We calculated the band gaps of 8 crystals that contain bismuth with r2SCAN+rVV10, using VASP, and collected the results in the table below. Relaxation of the structures was done separately, with r2SCAN. The mean atomic mass is not a calculated result. It follows from the formula.

| crystal | band gap (eV) | mean atomic mass (u) |
|---|---|---|
| BiFeO3 (R3c) | 1.842 | 62.6 |
| Na3Bi (Fm-3m) | 0.240 | 69.5 |
| Cs2NaBiCl6 (Fm-3m) | 4.184 | 71.0 |
| LiBiTe2 (I4_1/amd) | 0.452 | 117.8 |
| NaLiBi2Te4 (I-4m2) | 0.553 | 119.8 |
| Bi2Sb2Te3Se3 (Pm) | 0.000 | 128.1 |
| Bi2SbTe3 (P-3m1) | 0.000 | 153.8 |
| Rb2Pb3Bi (R-3m) | 0.000 | 166.9 |

The mean atomic mass mostly goes down as the band gap goes up. NaLiBi2Te4 and Na3Bi are an exception. NaLiBi2Te4 has a larger band gap than Na3Bi (0.553 eV and 0.240 eV), but a higher mean atomic mass (119.8 u and 69.5 u). Crystals that contain tellurium (4 of them) average 0.251 eV in band gap, against 1.567 eV for the remainder.